This table holds mean nearest-neighbour distance and longitudinal speed of sound of 12 crystals that contain tin. Each value is a PBEsol result from the unnamed code.

| crystal | structure | mean nearest-neighbour distance (Å) | longitudinal speed of sound (km/s) |
|---|---|---|---|
| VSnO4 | Cmmm | 1.94 | 7.82 |
| FeRu5Sn6 | C2/m | 2.65 | 5.03 |
| GeSnPb2Se4 | P4/mmm | 2.98 | 3.72 |
| Sn3TeSe2 | C2/c | 2.98 | 3.80 |
| Co2AuSn | P4/mmm | 2.66 | 4.74 |
| SiSnN2O | Cc | 1.74 | 5.62 |
| Mg3ZnSn2O8 | R-3m | 2.01 | 6.70 |
| SiGe4SnN8 | R3m | 1.90 | 8.37 |
| Ge2SnN4 | I-42d | 1.88 | 6.17 |
| SnO2 | Pbca | 2.05 | 6.33 |
| Si4SnC5 | I-4 | 1.91 | 9.83 |
| MgSn2P2 | R-3m | 2.68 | 4.51 |

Crystals with a higher longitudinal speed of sound mostly have a smaller mean nearest-neighbour distance. VSnO4 and SiSnN2O go against this. VSnO4 has the higher longitudinal speed of sound (7.82 km/s against 5.62 km/s), yet its mean nearest-neighbour distance is larger: 1.94 Å against 1.74 Å.